Crystals that contain calcium: density, density of states near the Fermi level and band gap

The table lists 7 crystals that contain calcium with their density, density of states near the Fermi level and band gap. We calculate all values with PBEsol in Quantum ESPRESSO 7.5.

| crystal | density (g/cm³) | DOS within 0.2 eV of the Fermi level (states/eV per atom) | band gap (eV) |
|---|---|---|---|
| CaSi (Cmcm) | 2.461 | 0.5 | 0.0 |
| BaCa3O (Pm-3m) | 3.125 | 0.7 | 0.0 |
| Ca2YPC (P4/mmm) | 3.264 | 0.2 | 0.0 |
| CaLiY6 (P-6m2) | 3.918 | 1.9 | 0.0 |
| CaCuO2 (P4/mmm) | 4.903 | 0.2 | 0.0 |
| CaCu2Sb2 (P-3m1) | 6.130 | 0.4 | 0.0 |
| CaNi4Si2Pb (P-6m2) | 7.223 | 0.7 | 0.0 |

CaSi shows the lowest density, 2.461 g/cm³. CaNi4Si2Pb shows the highest, 7.223 g/cm³. We find no clear link between the density and the density of states near the Fermi level in these crystals.